We calculated the electron affinity, ionisation energy and minimum direct gap of 10 films with (001) faces using HSE06@PBE as implemented in GPAW. The table below collects the values. Before these calculations, the crystal structures had been relaxed with PBE.

| crystal | crystal structure | film | electron affinity (eV) | ionisation energy (eV) | minimum direct gap (eV) |
|---|---|---|---|---|---|
| ZrHfO4(001) | P2_1/c | 8.1 Å | 2.477 | 7.541 | 5.064 |
| RbH(001) | rock salt | 12.1 Å | 0.670 | 4.260 | 3.990 |
| ZrSiO4(001) | I4_1/a | 8.0 Å | 2.595 | 8.679 | 6.171 |
| SiGe2(001) | Cmcm | 9.9 Å, H-capped | 3.635 | 4.698 | 1.063 |
| BaS(001) | rock salt | 9.6 Å | 1.793 | 4.901 | 3.108 |
| LiInO2(001) | I4_1/amd | 9.5 Å | 4.024 | 6.448 | 3.061 |
| SnF2(001) | P4_12_12 | 6.3 Å | 2.430 | 6.259 | 4.166 |
| Ge(001) | P4_32_12 | 5.3 Å, H-capped | 3.142 | 5.597 | 2.581 |
| CaWO4(001) | I4_1/a | 11.5 Å | 3.049 | 8.838 | 5.788 |
| PbF2(001) | Pnma | 15.7 Å | 1.926 | 7.572 | 5.907 |

Crystals with a higher ionisation energy mostly had a larger minimum direct gap as well. A counterexample came from Ge(001) and RbH(001): with 5.597 eV the ionisation energy of Ge(001) was higher than the 4.260 eV of RbH(001), but its minimum direct gap of 2.581 eV was smaller than 3.990 eV.

At one end of the range was ZrSiO4(001), with a minimum direct gap of 6.171 eV. At the other was SiGe2(001), with 1.063 eV. Averaged over the 4 crystals that contain oxygen, the minimum direct gap came to 5.021 eV. For the others it was 3.469 eV.